Calculated mean nearest-neighbour distance, density and formation energy of crystals of space group I4/mmm

We calculated the mean nearest-neighbour distance, density and formation energy for 14 crystals of space group I4/mmm using PBEsol in Quantum ESPRESSO, and the results are gathered in the table.

| crystal | mean nearest-neighbour distance (Å) | density (g/cm³) | formation energy (eV/atom) |
|---|---|---|---|
| Pt5Ir4 | 2.7200 | 22.1 | 0.0788 |
| Cu2PdH2 | 1.7847 | 9.1 | 0.0017 |
| Ag5I4F | 2.6517 | 6.8 | -0.3494 |
| YPd2B2C | 1.9161 | 7.5 | -0.5359 |
| Hf2W3N5 | 2.1414 | 15.3 | -0.7824 |
| ZrPd2Si2 | 2.4695 | 7.7 | -0.8638 |
| La2Sb | 3.2783 | 7.0 | -0.9279 |
| Bi2SO2 | 2.4816 | 9.2 | -1.0051 |
| Ti2MoCN2 | 2.1089 | 6.7 | -1.2541 |
| Na4Br2O | 2.4459 | 3.0 | -1.5019 |
| YSc2AlN4 | 2.1409 | 4.8 | -1.6882 |
| Mg3Cu2O5 | 2.0766 | 5.0 | -1.8741 |
| Ba2Hf2S5O | 2.5312 | 6.0 | -2.1388 |
| Zr2NbO6 | 2.1679 | 6.5 | -3.1333 |

Crystals with a higher density tend to have a higher formation energy as well, though the trend has exceptions. Compare Bi2SO2 with Ag5I4F. The density is 9.2 g/cm³ for Bi2SO2 and 6.8 g/cm³ for Ag5I4F, so Bi2SO2 has the higher density. Even so, its formation energy is lower: -1.0051 eV/atom against -0.3494 eV/atom. The same kind of exception appears for Zr2NbO6 and Na4Br2O. The density of Zr2NbO6 is higher (6.5 g/cm³ against 3.0 g/cm³ for Na4Br2O), and still its formation energy is lower, with -3.1333 eV/atom compared with -1.5019 eV/atom.